The table lists 11 films that contain oxygen with their ionisation energy, minimum direct gap and surface energy. We calculated these values with LDA, using VASP.

```
crystal          crystal structure    film  ionisation energy (eV)  minimum direct gap (eV)  surface energy (J/m²)
AlGaO3(001)                   C2/m  22.0 Å                    7.11                      1.8                  2.396
Si2N2O(110)                 Cmc2_1   9.3 Å                    6.94                      3.8                  2.110
TiO2(001)                 P4_2/mnm   7.3 Å                    5.97                      1.6                  2.038
ZrSiO4(110)               I4_1/amd   4.6 Å                    8.07                      4.0                  1.538
GaInO3(0001)                   R-3   4.7 Å                    5.59                      1.4                  1.479
MgGaInO4(11-20)                R3m   5.0 Å                    6.08                      1.6                  1.462
MgZn3O4(11-20)                P3m1   4.8 Å                    6.06                      1.9                  1.382
NaNbO3(11-20)                  R3c   8.1 Å                    7.50                      2.9                  1.290
In2Si2O7(110)                 C2/m  10.3 Å                    7.61                      2.6                  1.114
WPbO4(001)                  I4_1/a  11.6 Å                    7.12                      2.7                  0.399
AgTcO4(001)                 I4_1/a   5.5 Å                    7.03                      1.2                  0.369
```

Crystals with a higher ionisation energy tend to have a larger minimum direct gap. The trend is not strict. The trend does not hold for In2Si2O7(110) and Si2N2O(110). In2Si2O7(110) has an ionisation energy of 7.61 eV, which is higher than the 6.94 eV of Si2N2O(110). Its minimum direct gap of 2.6 eV is still smaller than the 3.8 eV of Si2N2O(110).